Results for density of states near the Fermi level and defect formation energy of point defects in crystals that contain lanthanum

For 9 point defects in crystals that contain lanthanum, the density of states near the Fermi level and defect formation energy were calculated with r2SCAN in VASP, and the results are collected in the following table.

```
crystal     crystal structure                                             defect  DOS within 0.4 eV of the Fermi level (states/eV per atom)  defect formation energy (eV)
La4Mg3Zn                Im-3m                       Mg vacancy, cell of 31 atoms                                                       1.01                          0.97
La5Sn3               P6_3/mcm                   H interstitial, cell of 33 atoms                                                       0.83                         −1.04
LaMg2             cubic Laves                  Mg interstitial, cell of 25 atoms                                                       0.81                          2.11
La3Pd4                    R-3         Pd vacancy (site 1 of 3), cell of 27 atoms                                                       0.63                          1.44
ThLaPt4Si4               Cmmm  Pt-on-Si antisite (site 2 of 2), cell of 30 atoms                                                       0.50                         −0.10
La2Al2I              P6_3/mmc                       La vacancy, cell of 39 atoms                                                       0.45                          2.83
LaRu2As2               I4/mmm                       La vacancy, cell of 24 atoms                                                       0.44                          3.56
LaSi2                I4_1/amd                  Si interstitial, cell of 31 atoms                                                       0.43                          4.28
LaIrSi3                  I4mm         Si vacancy (5-fold site), cell of 44 atoms                                                       0.30                          1.89
```

The values of the density of states near the Fermi level extend from 0.30 states/eV per atom, obtained for the Si vacancy in LaIrSi3, up to 1.01 states/eV per atom, obtained for the Mg vacancy in La4Mg3Zn. A tendency is seen for the defect formation energy to decrease as the density of states near the Fermi level increases: crystals with a higher density of states near the Fermi level mostly show a lower defect formation energy. An exception is provided by the Mg interstitial in LaMg2 and the Pt-on-Si antisite in ThLaPt4Si4. The density of states near the Fermi level is higher for the Mg interstitial in LaMg2, at 0.81 states/eV per atom compared with 0.50 states/eV per atom, yet the defect formation energy of the Mg interstitial in LaMg2 is higher, at 2.11 eV compared with −0.10 eV. The mean density of states near the Fermi level is 0.41 states/eV per atom among the 3 crystals that contain silicon and 0.70 states/eV per atom among the remaining ones.

In each case the defect is neutral, and the energy is calculated for atoms exchanged with the pure elements.